We calculated the band gap and minimum optical phonon frequency of 13 crystals that contain nitrogen with LDA in CP2K, and the results are listed below.

```
crystal  structure  band gap (eV)  min. optical phonon at Γ (cm⁻¹)
ScNO4     I4_1/amd            3.4                               34
AlB2N3    P6_3/mcm            2.9                              -25
Al2InN3       Immm            2.4                               42
BSbN2        P-3m1            1.4                               19
ScB2N3    P6_3/mcm            0.9                             -165
InBN2         P3m1            0.9                              190
InBAsN         R3m            0.0                              107
YSc2N3        Immm            0.0                              159
YSc2N3       P-3m1            0.0                              158
GaSbN2        P3m1            0.0                               69
CuN2      fluorite            0.0                              360
In4AsN3      P-43m            0.0                               83
GaInSbN       P3m1            0.0                               53
```

Looking down the minimum optical phonon frequency column, the largest value belongs to CuN2 (360 cm⁻¹) and the smallest to ScB2N3 (-165 cm⁻¹). A higher minimum optical phonon frequency mostly goes with a smaller band gap in this table, although the trend is not strict. Not all crystals follow this pattern. The minimum optical phonon frequency is higher for InBN2 (190 cm⁻¹) than for GaSbN2 (69 cm⁻¹), whereas the band gap of InBN2 (0.9 eV) is larger than that of GaSbN2 (0.0 eV).

The phonon table uses negative numbers for imaginary frequencies. Any such value shows that this form of the structure is not stable.